What the table holds is the formation energy, Debye temperature, shear modulus and mean nearest-neighbour distance of 6 crystals of space group R3m that contain carbon, and every value comes from a PBE calculation run in VASP.

```
crystal	formation energy (eV/atom)	elastic Debye temperature (K)	shear modulus (GPa)	mean nearest-neighbour distance (Å)
Si3SnC4	0.12	821.0	142.74	1.913
Ga2CS	-0.05	424.8	49.58	2.085
Si6SnC	0.28	515.4	56.61	2.178
TiVC	-0.56	432.9	44.33	2.049
Ta3C2	-0.56	430.1	134.62	2.181
WSiC2	0.28	543.0	115.45	1.939
```

Nothing in the table has a Debye temperature above that of Si3SnC4, 821.0 K, or below that of Ga2CS, 424.8 K. As a rough rule in this table, a larger mean nearest-neighbour distance goes along with a lower Debye temperature, with some exceptions. Not every pair fits. With 2.178 Å, Si6SnC has a larger mean nearest-neighbour distance than Ga2CS (2.085 Å), and still its Debye temperature of 515.4 K is higher than that of Ga2CS, 424.8 K. Here's one grouping: 3 crystals that contain silicon, with a mean Debye temperature of 626.5 K, and the others, with a mean of 429.3 K.